In the table, calculated values of the defect formation energy and outward shift of the neighbours are given for 13 nitrogen vacancies. The calculations were performed with UPET 0.3.1 at the PET-OMat-S level.

| crystal | crystal structure | defect | defect formation energy (eV) | mean outward shift of neighbours (Å) |
|---|---|---|---|---|
| Fe8CN | Fm-3m | N vacancy, cell of 39 atoms | 1.122 | -0.1 |
| TaW2MoN4 | P3m1 | N vacancy (next to 3 Mo and 1 W), cell of 31 atoms | 1.410 | -0.2 |
| Ti5C2N3 | C2/m | N vacancy (site 2 of 2), cell of 29 atoms | 2.666 | 0.1 |
| ZrHfCN | P3m1 | N vacancy, cell of 35 atoms | 2.730 | 0.1 |
| Sc3AlIn2N6 | P3m1 | N vacancy (site 4 of 6), cell of 35 atoms | 3.247 | 0.1 |
| Ga5InN6 | P3m1 | N vacancy (site 5 of 6), cell of 47 atoms | 2.675 | 0.0 |
| Si3Ge3N8 | Cc | N vacancy (site 1 of 8), cell of 27 atoms | 3.291 | -0.1 |
| ScAl3Ga2N6 | C2/m | N vacancy (site 2 of 2), cell of 35 atoms | 3.235 | 0.0 |
| Al5InN6 | P2/m | N vacancy (site 3 of 4), cell of 23 atoms | 3.295 | 0.0 |
| InN | rock salt | N vacancy, cell of 31 atoms | 1.086 | 0.0 |
| W3Mo5N8 | Cm | N vacancy (site 3 of 6), cell of 31 atoms | 1.961 | 0.0 |
| GaAlN2 | P3m1 | N vacancy (next to 3 Al and 1 Ga), cell of 35 atoms | 4.137 | 0.0 |
| Nb2VN3 | P-6m2 | N vacancy (next to 3 Nb and 3 V), cell of 23 atoms | 3.394 | 0.0 |

From the values obtained, no clear connection between the defect formation energy and the outward shift of the neighbours is found. Neutral defects are considered, with energies referred to exchange of atoms with the pure elements.